Formation energy and maximum zone-centre phonon frequency without LO shift of crystals that contain tellurium: calculated values

Scope: 12 crystals that contain tellurium. Quantities: formation energy and maximum zone-centre phonon frequency without LO shift. Method: r2SCAN+rVV10, run in the unnamed plane-wave code.

| crystal | formation energy (eV/atom) | max. phonon at Γ, no LO shift (cm⁻¹) |
|---|---|---|
| MoSnTe4 (P-6m2) | −0.0719 | 281.9 |
| WTe2 (R3m) | −0.0785 | 244.3 |
| Hg2TeSe (R3m) | −0.1757 | 163.7 |
| W3Te5O (Cm) | −0.3075 | 502.3 |
| WSnTeS3 (P2_1/m) | −0.3343 | 398.0 |
| Ga3BiTe2Se4 (Cm) | −0.4295 | 288.6 |
| V2TeSe2S (P3m1) | −0.8052 | 344.9 |
| Sc2GeTe4 (R3m) | −0.9923 | 251.4 |
| Hf3Te5Se (R3) | −1.0683 | 193.1 |
| Sc2PbTe4 (R-3m) | −1.1099 | 240.2 |
| Ti2TeSe2S (P3m1) | −1.2596 | 346.9 |
| Hf2TeSe2S (P3m1) | −1.4712 | 295.7 |

The extremes of formation energy are −0.0719 eV/atom for MoSnTe4 and −1.4712 eV/atom for Hf2TeSe2S. In this table, the formation energy and the maximum zone-centre phonon frequency without LO shift show no clear relation. Averaged over the 3 crystals that contain tungsten, the formation energy is −0.2401 eV/atom. Over the remaining crystals it is −0.8204 eV/atom.